This page gathers net spin moment per atom and density of states near the Fermi level for 12 crystals that contain chromium. None of these numbers are measured. They come from LDA calculations run in SIESTA 5.4.2. The crystal structures had been relaxed with PBEsol before these calculations. The mean atomic mass in the table is not a calculated result. It follows directly from the formula.

| crystal | structure | net moment per atom (μB) | DOS within 0.2 eV of the Fermi level (states/eV per atom) | mean atomic mass (u) |
|---|---|---|---|---|
| CrGe2Se3 | Immm | 0.667 | 0.26 | 72 |
| CrRh3 | Cu3Au type | 0.281 | 0.91 | 90 |
| MnCrSi2 | Pmn2_1 | 0.249 | 0.80 | 41 |
| CaCr2AsP | I4mm | 0.491 | 0.94 | 50 |
| Hf3CrN4 | Pm-3m | 0.374 | 0.33 | 80 |
| BaCr2As2 | I4/mmm | 0.823 | 0.80 | 78 |
| TaNb2CrN4 | R-3m | 0.265 | 0.48 | 59 |
| VCr2Te4 | C2/m | 1.072 | 0.65 | 95 |
| ZrTi3CrN5 | I4mm | 0.239 | 0.37 | 36 |
| MnCr2Ni2Pt3 | Cmmm | 1.042 | 1.40 | 108 |
| CrPbO4 | Cmmm | 0.325 | 0.42 | 54 |
| ZrHfCrN3 | I4mm | 0.415 | 0.35 | 61 |

Crystals with a higher mean atomic mass tend to have a larger net spin moment per atom as well, though not in every case. Compare CrRh3 with CaCr2AsP: CrRh3 has a higher mean atomic mass (90 u versus 50 u), and still its net spin moment per atom of 0.281 μB is smaller than the 0.491 μB of CaCr2AsP. Likewise, Hf3CrN4 and CrGe2Se3 do not follow the pattern. Although the mean atomic mass of Hf3CrN4 (80 u) is higher than that of CrGe2Se3 (72 u), the net spin moment per atom of Hf3CrN4 (0.374 μB) is smaller than that of CrGe2Se3 (0.667 μB). The largest net spin moment per atom in the table belongs to VCr2Te4 (1.072 μB). The smallest net spin moment per atom belongs to ZrTi3CrN5 (0.239 μB). Taking only the 4 crystals that contain nitrogen, the mean net spin moment per atom comes to 0.323 μB. The rest of the table gives 0.619 μB.